**Computed degrees of spin polarisation near the Fermi level of selected crystals that contain iron**

Here we collect calculated degrees of spin polarisation near the Fermi level for 11 crystals that contain iron. The calculations used PBE and were run in VASP. Structural relaxation was done beforehand with PBEsol. The mean atomic mass is included for reference. It is fixed by the formula, not computed.

```
crystal      structure  mean atomic mass (u)  degree of spin polarisation (%)
MnFe3Ni2Pt2       Pmmm                  91.3                               40
Ba2NbFeO6       P4/mmm                  51.9                               45
Fe3Ag3Se4           Cm                  80.7                               45
Fe2PdPt           Pmmm                 103.3                               47
Fe5CoNiPt       P4/mmm                  74.0                               48
BaZrFe2O6       P4/mmm                  43.6                               55
VMn2FeO6        P4/mmm                  31.3                               58
FeCuH4            Cmmm                  20.6                               63
FeCoB2          P2_1/m                  34.1                               68
TaFeGe2O6       P4/mmm                  47.8                               74
FeF2            rutile                  31.3                              100
```

The degree of spin polarisation near the Fermi level and the mean atomic mass tend to move in opposite directions here: a higher degree of spin polarisation near the Fermi level usually comes with a lower mean atomic mass. TaFeGe2O6 and VMn2FeO6 go against this trend. TaFeGe2O6 has the higher degree of spin polarisation near the Fermi level of the two (74 % against 58 %), yet its mean atomic mass (47.8 u) is higher than that of VMn2FeO6 (31.3 u). Averaged over the 3 crystals that contain platinum, the degree of spin polarisation near the Fermi level is 45 %. For the remaining crystals the mean is 64 %.

Whether all of these crystals can be made is not something these calculations show, and some of them exist only on paper.